Calculated band gaps for crystals of space group Pnma

Calculated band gaps of 6 crystals of space group Pnma. Method r2SCAN+D3(BJ), program VASP. Before these calculations, all structures were relaxed with r2SCAN. Unlike the other columns, mean atomic mass follows directly from the formula.

```
crystal  mean atomic mass (u)  band gap (eV)
CaF2                    26.02            8.6
Al2SiO5                 20.26            6.0
CaCO3                   20.02            5.4
SrSnO3                  50.87            2.6
BiSeI                  138.28            1.9
CuPSe                   57.83            0.0
```

Band gap is largest for CaF2 (8.6 eV) and smallest for CuPSe (0.0 eV). On the whole, the larger the band gap, the lower the mean atomic mass. Against the trend, CaF2 has a larger band gap than CaCO3, 8.6 eV against 5.4 eV, while its mean atomic mass of 26.02 u is higher than the 20.02 u of CaCO3.